**Calculated work function, maximum atomic spin moment, mean nearest-neighbour distance and surface energy of films with (001) faces**

Calculated values (PBEsol, Quantum ESPRESSO) of the work function, maximum atomic spin moment, mean nearest-neighbour distance and surface energy are tabulated for 6 films with (001) faces.

\begin{tabular}{lrrrrrr}
\hline
crystal & crystal structure & film & work function (eV) & max. spin moment of an atom (μB) & mean nearest-neighbour distance (Å) & surface energy (J/m²) \\
\hline
Fe(001) & bcc & 10.1 Å & 4.03 & 2.91 & 2.4092 & 2.96 \\
MnFe2Co2(001) & C2/m & 13.3 Å & 4.43 & 2.66 & 2.3827 & 2.96 \\
FeCoP(001) & Pnma & 9.7 Å & 4.63 & 2.01 & 2.1672 & 2.42 \\
CoPd(001) & C2/m & 13.1 Å & 4.87 & 2.04 & 2.4960 & 2.14 \\
MnAu2(001) & I4/mmm & 12.9 Å & 4.91 & 3.90 & 2.7363 & 1.63 \\
Cr3S4(001) & C2/m & 15.5 Å & 5.03 & 2.60 & 2.2896 & 1.54 \\
\hline
\end{tabular}

As a rule, the mean nearest-neighbour distance rises with the maximum atomic spin moment in this table. An exception is MnFe2Co2(001): its maximum atomic spin moment is larger than that of CoPd(001) (2.66 μB against 2.04 μB), yet its mean nearest-neighbour distance is smaller (2.3827 Å against 2.4960 Å).